## Crystals of three elements: density, mean nearest-neighbour distance and formation energy

The table lists 9 crystals of three elements together with their density, mean nearest-neighbour distance and formation energy, as calculated with PET-MAD-S 1.6 in UPET 0.3.1.

```
crystal   structure  density (g/cm³)  mean nearest-neighbour distance (Å)  formation energy (eV/atom)
Al5GaN6          Cm              3.8                               1.8925                       -1.49
In2MoB2        Imm2              7.4                               2.0973                        0.39
Sc3InN        Pm-3m              5.0                               2.4111                       -1.29
Ga3InAs4      P-43m              5.3                               2.4911                       -0.41
MgIn2S4      spinel              4.0                               2.5145                       -1.07
NbV5Sn2       P-4m2              7.8                               2.5408                       -0.10
SrZnSi3        I4mm              4.1                               2.6462                       -0.18
Ta2CdMo     Heusler             13.4                               2.8392                        0.29
CsPbCl3        Pnma              4.4                               2.9720                       -1.79
```

As a rough rule here, the higher the density, the higher the formation energy. Sc3InN and SrZnSi3 go against this. The density of Sc3InN is higher (5.0 g/cm³ versus 4.1 g/cm³), but its formation energy, -1.29 eV/atom, is lower than the -0.18 eV/atom of SrZnSi3. The formation energy is highest for In2MoB2 and lowest for CsPbCl3, with values of 0.39 eV/atom and -1.79 eV/atom.